The table we put together listed the density and mean nearest-neighbour distance of 11 crystals of space group P4/nmm that contain fluorine, all calculated with PET-MAD-S 1.6+D3(BJ) in UPET.

```
crystal  density (g/cm³)  mean nearest-neighbour distance (Å)
LaOF               6.220                                 2.39
CaBiS2F            5.211                                 2.50
SrClF              4.020                                 2.69
SrBiS2F            5.583                                 2.55
CaGeF4             3.993                                 2.11
BaSrF4             4.684                                 2.57
BaAgTeF            6.634                                 2.77
CaClF              3.107                                 2.54
BaSnF4             5.472                                 2.32
BaZnAsF            5.845                                 2.59
SrPbF4             6.416                                 2.32
```

Here mean nearest-neighbour distance did not follow density in either direction in any clear way. For SrClF and CaGeF4 the density was practically the same (4.020 g/cm³ and 3.993 g/cm³), while the mean nearest-neighbour distance was not, with 2.69 Å for SrClF and 2.11 Å for CaGeF4. Looking down the mean nearest-neighbour distance column, BaAgTeF came out on top with 2.77 Å, while CaGeF4 was at the other end with 2.11 Å.

These calculations could not show whether every one of these crystals can actually be made. Some exist only on paper.